We ran PBEsol calculations in Quantum ESPRESSO 7.5 for 12 films with (110) faces. The table gives the resulting electron affinity, band gap and ionisation energy for each of them. All calculations start from structures relaxed earlier with PBE.

```
crystal       crystal structure                     film  electron affinity (eV)  band gap (eV)  ionisation energy (eV)
GaSb(110)                     –  13 Å, Sb at the surface                     4.2           0.37                   4.529
BN(110)             zinc blende                    3.8 Å                     5.9           0.39                   6.260
GaP(110)            zinc blende                    5.8 Å                     5.0           0.44                   5.437
HgTe(110)           zinc blende                    7.1 Å                     4.3           0.68                   5.007
InP(110)                      –   13 Å, P at the surface                     4.2           0.95                   5.193
In2Se3(110)                Imm2                   11.6 Å                     4.8           1.19                   6.026
InCuSe2(110)              I-42d                    4.2 Å                     4.1           1.21                   5.347
SiC(110)            zinc blende          6.2 Å, H-capped                     2.8           2.35                   5.151
MgO(110)            zinc blende                    8.2 Å                     2.7           2.74                   5.492
C(110)                  diamond          3.8 Å, H-capped                     1.1           2.80                   3.883
LaNO4(110)             I4_1/amd                   10.0 Å                     3.0           3.10                   6.096
SiGeO4(110)              C222_1                   15.2 Å                     4.2           4.07                   8.261
```

There is a general tendency for a larger electron affinity to come with a smaller band gap, with some exceptions. Compare SiGeO4(110) with SiC(110): the electron affinity is larger for SiGeO4(110) (4.2 eV against 2.8 eV), while the band gap is larger (4.07 eV against 2.35 eV). The electron affinity spans from 1.1 eV for C(110) up to 5.9 eV for BN(110).